Table of distance to the site's neighbours and change in volume per atom for germanium-doped crystals

This entry collects distance to the site's neighbours and change in volume per atom for 10 germanium-doped crystals. None of the values is measured: I calculated all of them in MACE 0.3.16 with MACE-MPA-0.

| crystal | crystal structure | defect | mean distance to neighbours (Å) | change in volume (%) |
|---|---|---|---|---|
| PbTiO3 | I4/m | Ge-doped, cell of 40 atoms | 2.3834 | 0.600 |
| ScInN2 | P4/mmm | Ge-doped, cell of 32 atoms | 2.5116 | 4.809 |
| Al4GaInN6 | P3m1 | Ge-doped, cell of 36 atoms | 1.9236 | 1.031 |
| Si4SnC5 | P3m1 | Ge-doped, cell of 30 atoms | 2.0057 | 1.034 |
| MgSe | zinc blende | Ge-doped, cell of 54 atoms | 2.6007 | 0.933 |
| Ta2Si | Ibam | Ge-doped, −1% biaxial strain in the (100) plane, cell of 24 atoms | 2.6249 | 0.344 |
| AlIn4P5 | R3m | Ge-doped, cell of 30 atoms | 2.6047 | 0.558 |
| CdS | wurtzite | Ge-doped, cell of 36 atoms | 2.6517 | 0.526 |
| AlGa2N3 | I-4m2 | Ge-doped, cell of 30 atoms | 2.2757 | 5.262 |
| SiCO4 | P1 | Ge-doped, cell of 24 atoms | 1.7633 | 5.550 |

No crystal here exceeds the distance to the site's neighbours of Ge-doped CdS, which is 2.6517 Å, and none falls below that of Ge-doped SiCO4, which is 1.7633 Å. I see a general tendency for the change in volume per atom to be smaller in crystals whose distance to the site's neighbours is larger. Compare Ge-doped ScInN2 and Ge-doped Al4GaInN6. Although the distance to the site's neighbours of Ge-doped ScInN2 (2.5116 Å) is larger than that of Ge-doped Al4GaInN6 (1.9236 Å), the change in volume per atom of Ge-doped ScInN2 (4.809 %) is larger than that of Ge-doped Al4GaInN6 (1.031 %).